### A look at mean nearest-neighbour distance and surface energy in films with (010) faces that contain selenium

The following table brings together 7 films with (010) faces that contain selenium, with mean nearest-neighbour distance and surface energy for each, as calculated with PBEsol in the unnamed program.

```
crystal           crystal structure    film  mean nearest-neighbour distance (Å)  surface energy (J/m²)
Na2CeYSe4(010)                 C2/m   4.2 Å                                2.751                  0.618
Ge3SnTe2Se2(010)                 Cm   8.2 Å                                2.652                  0.295
ZnHg3Te2Se2(010)                 Cm   4.4 Å                                2.537                  0.165
Sc2GeTe2Se2(010)               Imm2  14.2 Å                                2.671                  0.336
SnPb4Se5(010)                  R-3m   8.6 Å                                2.826                  0.352
BiSb3Te5Se(010)                  Cm   6.4 Å                                2.828                  0.394
AgSbSe(010)                    Pnma   6.4 Å                                2.538                  0.253
```

The surface energy spans a range from 0.165 J/m² for ZnHg3Te2Se2(010) up to 0.618 J/m² for Na2CeYSe4(010). As a rule, crystals with a larger mean nearest-neighbour distance here also have a higher surface energy, though the pattern is not without exceptions. SnPb4Se5(010) and Na2CeYSe4(010) go against the tendency: SnPb4Se5(010) has the larger mean nearest-neighbour distance of the two (2.826 Å against 2.751 Å), while its surface energy is lower (0.352 J/m² against 0.618 J/m²).